Runs in VASP with r2SCAN gave the volume per atom and band gap of the 12 crystals that contain oxygen listed in the table. The mean atomic mass was added from the formula and did not come from the calculations.

| crystal | structure | mean atomic mass (u) | volume per atom (Å³) | band gap (eV) |
|---|---|---|---|---|
| CO2 | P3_121 | 15 | 7.2 | 6.9 |
| LuScO3 | R3c | 54 | 12.6 | 5.0 |
| Si3SnO8 | P2 | 28 | 8.7 | 4.7 |
| Li3VO4 | Pnma | 17 | 10.7 | 4.3 |
| ZrO2 | P4_2/mnm | 41 | 12.9 | 4.1 |
| HfTiO4 | Pmmm | 48 | 11.5 | 2.3 |
| La4Ni3O8 | I4/mmm | 57 | 13.5 | 0.0 |
| GeO | rock salt | 44 | 13.2 | 0.0 |
| Li2O3 | Pn-3m | 12 | 8.6 | 0.0 |
| Sr3V2O7 | I4/mmm | 40 | 12.3 | 0.0 |
| KAlRu2O6 | Imm2 | 36 | 10.8 | 0.0 |
| VPbNO2 | P4/mmm | 61 | 11.6 | 0.0 |

La4Ni3O8 came out with the largest volume per atom (13.5 Å³), while CO2 had the smallest volume per atom (7.2 Å³). A larger volume per atom tended to go with a higher mean atomic mass in this table. GeO and VPbNO2 were one exception. Although GeO had the larger volume per atom (13.2 Å³, against 11.6 Å³ for VPbNO2), its mean atomic mass of 44 u was lower than the 61 u of VPbNO2.